### Computed degree of spin polarisation near the Fermi level, maximum atomic spin moment and density for crystals that contain cobalt

The table below gives calculated values of the degree of spin polarisation near the Fermi level, maximum atomic spin moment and density for 16 crystals that contain cobalt. All calculations used PBEsol as implemented in VASP.

```
crystal             structure  degree of spin polarisation (%)  max. spin moment of an atom (μB)  density (g/cm³)
CoNiPt                   I4mm                               66                               1.8             14.3
ZnCo                  WC type                               61                               1.3              8.9
TiNbAl3Co3              P-4m2                                7                               0.8              6.2
Fe4Co3Ni                Im-3m                               72                               2.7              8.7
Fe6CoGe                P4/mmm                               31                               2.4              8.7
FeCo5                    P2/m                               66                               2.4              9.2
Al5Co2NiCu2              P4mm                               12                               0.4              6.1
InFe2Co4Si               R-3m                               37                               2.8              8.7
MgCoO3       cubic perovskite                               79                               1.7              4.5
Co5Ir3                   Fmm2                                8                               1.6             15.2
CoIr3Ru2                 Amm2                                3                               0.8             17.5
CoW6Mo                  P-6m2                               15                               0.6             17.1
CoCu                       Cm                               65                               1.6              9.4
CoNiSn2                  Pmm2                               46                               0.3              9.2
Nb2Co7                   C2/m                               45                               0.9              9.5
Co3IrSi3Ge                 Pm                               22                               0.3              8.9
```

For these crystals, knowing the density gives little indication of the degree of spin polarisation near the Fermi level. Among the crystals listed, the highest density is found for CoIr3Ru2, at 17.5 g/cm³, while MgCoO3 has the lowest, at 4.5 g/cm³. For the 3 entries that contain iridium, the mean density is 13.9 g/cm³, against 9.3 g/cm³ for the others.